### Crystals that contain tellurium: calculated maximum zone-centre phonon frequency without LO shift, bulk modulus and Young's modulus

For 8 crystals that contain tellurium, the maximum zone-centre phonon frequency without LO shift, bulk modulus and Young's modulus given in the table were obtained from MACE-MPA-0 calculations performed with MACE.

```
crystal             max. phonon at Γ, no LO shift (cm⁻¹)  bulk modulus (GPa)  Young's modulus (GPa)
PdTe2 (Pa-3)                                         136               57.13                   60.1
Eu2TeO (R-3m)                                        210               56.58                   58.6
AlNi2AgTe4 (I-42m)                                   278               55.69                   47.5
CdPbTe2 (C2/m)                                       102               38.74                   45.8
CdSnPb4Te6 (P-3m1)                                   137               39.19                   41.9
Hg4Te2SeS (Pmm2)                                     215               38.18                   37.4
Cd5HgTe6 (P3m1)                                      145               33.18                   31.9
KHgTe (C2/m)                                         126               16.39                   17.2
```

- The Young's modulus ranges from 17.2 GPa for KHgTe to 60.1 GPa for PdTe2.
- The Young's modulus and the bulk modulus tend to increase together, so that crystals whose Young's modulus is higher mostly show a higher bulk modulus.
- Not all pairs follow the trend. For CdPbTe2, the Young's modulus is higher than for CdSnPb4Te6 (45.8 GPa against 41.9 GPa), while the bulk modulus of CdPbTe2 (38.74 GPa) is lower than that of CdSnPb4Te6 (39.19 GPa).
- The 3 crystals that contain mercury have a mean Young's modulus of 28.8 GPa, while the remaining ones average 50.8 GPa.